Band gap and volume per atom of crystals of space group Cmcm that contain lead

For 13 crystals of space group Cmcm that contain lead, the band gap and volume per atom were obtained from r2SCAN calculations carried out in the unnamed code, and the results are compiled below. Unlike the other quantities, the mean atomic mass is fixed by the chemical formula and requires no calculation.

```
crystal     band gap (eV)  volume per atom (Å³)  mean atomic mass (u)
SnPbO3                2.5                14.100                    75
MnPbO2                0.0                17.831                    74
K2PbO3                1.7                18.784                    56
Au2PbP2               0.0                21.183                   133
WPb3BrClO5            2.8                19.107                    91
HfPb2                 0.0                25.050                   198
Tl2PbO3               0.4                19.547                   111
TlPbI3                2.5                42.247                   158
Na9Pb4                0.0                29.191                    80
NiPbO2                0.6                15.415                    74
FePbO2                0.0                16.506                    74
Cs2PbO3               2.1                22.636                    87
La2PbO4               3.2                17.949                    78
```

The largest volume per atom is found for TlPbI3 (42.247 Å³), the smallest for SnPbO3 (14.100 Å³). In most cases, the mean atomic mass is higher where the volume per atom is larger. One counterexample is found in K2PbO3, whose volume per atom is larger than that of SnPbO3 (18.784 Å³ against 14.100 Å³) while its mean atomic mass is lower (56 u against 75 u). For the 9 crystals that contain oxygen, the volume per atom averages 17.986 Å³, against 29.418 Å³ for all other entries.